Every value in the table below is a calculated one: LAMMPS was used with Tersoff to obtain the maximum shift of a host atom and outward shift of the neighbours of 6 point defects in crystals that contain germanium.

```json
[
  {"crystal": "SiGe2", "crystal structure": "F222", "defect": "Si-on-Ge antisite (next to 2 Ge and 2 Si), −1% biaxial strain in the (110) plane, cell of 30 atoms", "max. shift of a host atom (Å)": 0.03, "mean outward shift of neighbours (Å)": -0.034},
  {"crystal": "SiGe5", "crystal structure": "R3", "defect": "Si-on-Ge antisite (site 5 of 6), cell of 24 atoms", "max. shift of a host atom (Å)": 0.03, "mean outward shift of neighbours (Å)": -0.032},
  {"crystal": "SiGe7", "crystal structure": "Cm", "defect": "Ge-on-Si antisite, cell of 32 atoms", "max. shift of a host atom (Å)": 0.04, "mean outward shift of neighbours (Å)": 0.029},
  {"crystal": "SiGe", "crystal structure": "Pmm2", "defect": "Si vacancy (next to 3 Ge and 1 Si), cell of 31 atoms", "max. shift of a host atom (Å)": 0.22, "mean outward shift of neighbours (Å)": 0.164},
  {"crystal": "Si2Ge", "crystal structure": "Pm", "defect": "Si vacancy (site 6 of 8), cell of 23 atoms", "max. shift of a host atom (Å)": 0.75, "mean outward shift of neighbours (Å)": 0.386},
  {"crystal": "Ge", "crystal structure": "P4_32_12", "defect": "Ge vacancy (site 2 of 2), cell of 23 atoms", "max. shift of a host atom (Å)": 1.13, "mean outward shift of neighbours (Å)": 0.374}
]
```

The maximum shift of a host atom follows the outward shift of the neighbours fairly well here. In most pairs of crystals, the one with the larger outward shift of the neighbours also has the larger maximum shift of a host atom. Look at the Si vacancy in Si2Ge and the Ge vacancy in Ge to see that the rule is not strict: the Si vacancy in Si2Ge has a larger outward shift of the neighbours (0.386 Å against 0.374 Å), but a smaller maximum shift of a host atom (0.75 Å against 1.13 Å).